## Crystals with the spinel structure: maximum atomic spin moments

Set: 18 crystals with the spinel structure. Quantities: maximum atomic spin moments. Source: r2SCAN calculations in VASP 6.6.1. The crystal structures were relaxed beforehand with PBEsol. The column of mean atomic mass needs no calculation. The formula fixes it.

```
crystal,mean atomic mass (u),max. spin moment of an atom (μB)
Mn2ZnSe4,70.16,3.9
Cr2CuSe4,69.06,3.0
Sc2MnSe4,65.82,4.3
Cr2HgS4,61.83,3.0
V2HgS4,61.53,1.9
ZnCr2S4,42.52,3.0
AlRu2O4,41.87,0.5
Ti2FeS4,39.97,2.8
ZnNi2O4,35.25,1.0
Fe2CoO4,33.52,3.1
TiCo2O4,32.82,2.6
TiNi2O4,32.75,1.6
TiFe2O4,31.94,3.6
Ni2SiO4,29.92,1.7
CaCr2O4,29.72,2.9
AlFe2O4,28.95,3.9
MgFe2O4,28.57,4.1
MgCr2O4,27.47,2.9
```

Of all entries, Sc2MnSe4 shows the largest maximum atomic spin moment, 4.3 μB. At the other end is AlRu2O4, with 0.5 μB. In this set, the mean atomic mass does not follow the maximum atomic spin moment.